Calculated with r2SCAN in the unnamed plane-wave code, the Fermi velocity and density of states near the Fermi level of 7 crystals that contain phosphorus are collected in the table below. Structures used here come from an earlier relaxation with PBE.

| crystal | mean Fermi velocity (×10⁵ m/s) | DOS within 0.2 eV of the Fermi level (states/eV per atom) |
|---|---|---|
| CdRuAsP (R3m) | 4.3 | 0.68 |
| HgRuBiP (R3m) | 5.1 | 0.56 |
| MgRuBiP (R3m) | 5.1 | 0.56 |
| ZnRuBiP (R3m) | 6.3 | 0.49 |
| CdRuSbP (R3m) | 6.8 | 0.48 |
| In2SbP (R-3m) | 8.0 | 0.45 |
| Al2AsP (R-3m) | 7.1 | 0.28 |

The highest density of states near the Fermi level in the table belongs to CdRuAsP (0.68 states/eV per atom), the lowest to Al2AsP (0.28 states/eV per atom). In most cases, the crystals whose Fermi velocity is higher have a lower density of states near the Fermi level. Against the tendency, In2SbP has a higher Fermi velocity than Al2AsP (8.0 ×10⁵ m/s against 7.1 ×10⁵ m/s) and still a density of states near the Fermi level that is higher, 0.45 states/eV per atom against 0.28 states/eV per atom.